The change in volume per atom and distance to the site's neighbours shown below were computed for 12 point defects in crystals that contain antimony using PBE+D3(BJ) in CP2K.

```
crystal      crystal structure                      defect  change in volume (%)  mean distance to neighbours (Å)
Ga2In2SbAs3               Amm2                    12.5% Pb                   1.4                           2.8009
Ga4BiSb3                 P-4m2  Zn-doped, cell of 32 atoms                  -0.4                           2.6817
Ga2In5Sb7                  R3m                    14.3% Te                   2.5                           2.9383
GaInSb2                   P3m1                    5.56% Se                  -0.2                           2.7080
Au3Sn2Sb4                P-3m1                      25% Ga                  -4.3                           2.8242
Ga3SbAs2                 I-4m2  Zn-doped, cell of 30 atoms                  -0.9                           2.4696
Al2SbP                   P-4m2  Sn-doped, cell of 32 atoms                   0.1                           2.6132
BiSb3Te5S                  R3m  As-doped, cell of 40 atoms                  -1.4                           2.7939
In3Sb2P                   P3m1  Cd-doped, cell of 24 atoms                  -0.7                           2.7227
B2SbAs                   P-4m2                      25% Ge                   0.3                           2.1150
In2BiSbTe6                  Cm  Pb-doped, cell of 30 atoms                   0.4                           3.1523
Bi5Sb3                     R3m  Pb-doped, cell of 32 atoms                  -0.2                           3.0845
```

The change in volume per atom does not follow the distance to the site's neighbours in any recognizable way across these crystals.